## Calculated electron affinity, minimum direct gap and ionisation energy for films with (10-10) faces

The table below lists the electron affinity, minimum direct gap and ionisation energy of 12 films with (10-10) faces, calculated with PBEsol in GPAW 26.7.0.

\begin{tabular}{lrrrrr}
\hline
crystal & crystal structure & film & electron affinity (eV) & minimum direct gap (eV) & ionisation energy (eV) \\
\hline
SnC(10-10) & wurtzite & 9.2 Å, H-capped & 2.61 & 1.88 & 4.5 \\
CdPb2SeS2(10-10) & P-3m1 & 3.6 Å & 4.06 & 0.82 & 4.5 \\
GeC(10-10) & wurtzite & 5.6 Å, H-capped & 1.66 & 2.92 & 4.6 \\
AlSb(10-10) & wurtzite & 15.1 Å & 3.74 & 1.10 & 4.7 \\
Pb3SeS2(10-10) & P-3m1 & 11.0 Å & 4.14 & 0.74 & 4.9 \\
Rb2LiRhCl6(10-10) & P-3m1 & 11.9 Å & 3.52 & 1.69 & 5.2 \\
CdHgS2(10-10) & P6\_3mc & 3.6 Å & 4.23 & 1.31 & 5.5 \\
RbZnBr3(10-10) & P6\_3/mmc & 19.1 Å & 2.53 & 3.18 & 5.6 \\
CdS(10-10) & NiAs type & 6.6 Å & 4.78 & 0.87 & 5.6 \\
AlP(10-10) & wurtzite & 13.4 Å & 4.05 & 1.82 & 5.7 \\
KTlCl2(10-10) & P-3m1 & 3.7 Å & 2.43 & 3.37 & 5.8 \\
BN(10-10) & wurtzite & 13.2 Å & 2.72 & 4.59 & 6.5 \\
\hline
\end{tabular}

On the whole, the minimum direct gap tends to be smaller where the electron affinity is larger. Compare BN(10-10) and GeC(10-10): the electron affinity is larger for BN(10-10) (2.72 eV, against 1.66 eV), but the minimum direct gap is larger (4.59 eV, against 2.92 eV).

CdHgS2(10-10) and CdPb2SeS2(10-10) go against the tendency as well: CdHgS2(10-10) has the larger electron affinity (4.23 eV against 4.06 eV), yet its minimum direct gap of 1.31 eV is larger than the 0.82 eV of CdPb2SeS2(10-10). For the 4 crystals that contain sulfur, the average minimum direct gap is 0.94 eV. For all the others it is 2.57 eV.